The formation energy and mean nearest-neighbour distance below were calculated for 11 crystals of space group P-31m with HSE06, using the unnamed plane-wave code.

| crystal | formation energy (eV/atom) | mean nearest-neighbour distance (Å) |
|---|---|---|
| Cr2N | 0.41 | 1.8886 |
| Pd2Ir7 | 0.10 | 2.6722 |
| Ni2Ir7 | 0.10 | 2.6148 |
| Mn2FeC6N6 | 0.03 | 1.3614 |
| Ni2Rh7 | −0.06 | 2.6199 |
| CaZn5Te6 | −0.48 | 2.8942 |
| Nb6CN2 | −0.93 | 2.1553 |
| Ta6CN2 | −0.94 | 2.1556 |
| V6CN2 | −0.95 | 1.9723 |
| CaCo2O6 | −1.09 | 1.8724 |
| Li3AlGa2O6 | −2.23 | 1.9944 |

CaZn5Te6 tops the table in mean nearest-neighbour distance with 2.8942 Å, while Mn2FeC6N6 is at the bottom with 1.3614 Å. In this table, mean nearest-neighbour distance and formation energy show no clear relation.